Crystals of space group P4/nmm that contain fluorine: band gap, lattice parameter c and mean nearest-neighbour distance

For 6 crystals of space group P4/nmm that contain fluorine, band gap, lattice parameter c and mean nearest-neighbour distance were computed with PBE+D3(BJ), using CP2K 2026.2, and are collected below.

```
crystal,band gap (eV),c (Å),mean nearest-neighbour distance (Å)
SrClF,6.1,6.98,2.6988
BaClF,5.4,7.27,2.8412
BaBrF,5.2,7.52,2.9372
SrBrF,5.1,7.32,2.7700
BaIF,4.4,8.02,3.0189
PbBrF,2.6,7.58,2.7937
```

At the top of the range sits BaIF, with a lattice parameter c of 8.02 Å. SrClF is at the bottom with 6.98 Å. There is a general tendency for a larger band gap to come with a smaller lattice parameter c. An exception is BaBrF against SrBrF. Its band gap is larger (5.2 eV against 5.1 eV), yet its lattice parameter c is larger (7.52 Å against 7.32 Å). Down one group of the periodic table: BaClF 7.27 Å, BaBrF 7.52 Å, BaIF 8.02 Å. The lattice parameter c goes up with each step. Mean lattice parameter c: 7.60 Å for the 3 crystals that contain barium, 7.29 Å for all others.